**Elastic constant C13 and shear modulus across crystals that contain fluorine**

PBEsol calculations in GPAW gave the elastic constant C13 and shear modulus listed here for 9 crystals that contain fluorine.

<table>
<tr><th>crystal</th><th>C13 (GPa)</th><th>shear modulus (GPa)</th></tr>
<tr><td>Lu2YF9 (P-3m1)</td><td>19.2</td><td>45.04</td></tr>
<tr><td>ZnF2 (rutile)</td><td>94.9</td><td>35.85</td></tr>
<tr><td>BaCa2F6 (P-3m1)</td><td>55.9</td><td>29.78</td></tr>
<tr><td>BaGeF6 (R-3m)</td><td>30.2</td><td>26.05</td></tr>
<tr><td>Pb2SbF (P4/mmm)</td><td>29.5</td><td>21.07</td></tr>
<tr><td>InF3 (R-3c)</td><td>19.4</td><td>20.26</td></tr>
<tr><td>K4HF3 (P4/mmm)</td><td>11.6</td><td>16.18</td></tr>
<tr><td>CsGeI2F (P4/mmm)</td><td>15.7</td><td>15.47</td></tr>
<tr><td>CsAlF4 (I-4m2)</td><td>11.9</td><td>6.77</td></tr>
</table>

Crystals with a higher shear modulus mostly have a higher elastic constant C13 as well. Lu2YF9 goes against this: its shear modulus is higher than that of BaGeF6 (45.04 GPa against 26.05 GPa), yet its elastic constant C13 is lower (19.2 GPa against 30.2 GPa). Of all entries, Lu2YF9 has the highest shear modulus (45.04 GPa) and CsAlF4 the lowest shear modulus (6.77 GPa).